### Results for crystals of space group I-42d that contain arsenic: band gap and lattice parameter a

For 12 crystals of space group I-42d that contain arsenic, the band gap and lattice parameter a were calculated with LDA using CP2K 2026.2, and the results are collected in the table below.

| crystal | band gap (eV) | a (Å) |
|---|---|---|
| GaAlAs2 | 1.25 | 5.6257 |
| In2SbAs | 0.00 | 6.2593 |
| AlInAs2 | 0.80 | 5.8324 |
| CdSnAs2 | 0.00 | 6.0481 |
| MgGeAs2 | 0.79 | 5.9081 |
| In2BiAs | 0.00 | 6.3514 |
| MgSiAs2 | 1.40 | 5.8691 |
| CdSiAs2 | 0.65 | 5.8289 |
| Ga2AsP | 1.08 | 5.5116 |
| GaInAs2 | 0.00 | 5.8449 |
| GaBAs2 | 0.82 | 5.2169 |
| CdGeAs2 | 0.00 | 5.8891 |

In terms of lattice parameter a, the extremes are In2BiAs (6.3514 Å) and GaBAs2 (5.2169 Å). Sorting the table by lattice parameter a shows the band gap generally decreasing, with some exceptions. Compare MgGeAs2 with GaInAs2: the former has the larger lattice parameter a, at 5.9081 Å against 5.8449 Å, but its band gap of 0.79 eV is larger than the 0.00 eV of GaInAs2. For the 4 entries that contain gallium, the mean lattice parameter a comes to 5.5498 Å. For all other entries it is 5.9983 Å. MgGeAs2 and CdGeAs2 have almost the same lattice parameter a (5.9081 Å and 5.8891 Å) but clearly different values of band gap (0.79 eV and 0.00 eV). The lattice parameter a increases at each step along CdSiAs2 5.8289 Å, CdGeAs2 5.8891 Å, CdSnAs2 6.0481 Å, in which a single element is replaced by the next one down its group.